Table of density of states near the Fermi level and mean nearest-neighbour distance: films with (0001) faces

Below are 7 films with (0001) faces. Their density of states near the Fermi level and mean nearest-neighbour distance come from LDA calculations run in VASP.

```
crystal         crystal structure                     film  DOS within 0.2 eV of the Fermi level (states/eV per atom)  mean nearest-neighbour distance (Å)
Ti3AgS3(0001)            P6_3/mmc                    8.9 Å                                                      0.820                               2.3414
Ni(0001)                      hcp                    4.0 Å                                                      1.921                               2.3829
Ge(0001)                      hcp                   10.0 Å                                                      0.479                               2.8422
In3Ni2(0001)                    –  10 Å, In at the surface                                                      0.454                               2.5915
GaIn2Ni2(0001)                  –  10 Å, Ga at the surface                                                      0.434                               2.4927
Bi(0001)                     R-3m                    7.7 Å                                                      0.134                               3.0478
LiHg3(0001)              P6_3/mmc                    7.1 Å                                                      0.406                               3.0089
```

As a tendency, the crystals with the larger mean nearest-neighbour distances are those with the lower densities of states near the Fermi level, with some exceptions. One case against the tendency: Ge(0001) has a mean nearest-neighbour distance of 2.8422 Å and GaIn2Ni2(0001) one of 2.4927 Å, but the density of states near the Fermi level of Ge(0001) (0.479 states/eV per atom) is higher than that of GaIn2Ni2(0001) (0.434 states/eV per atom).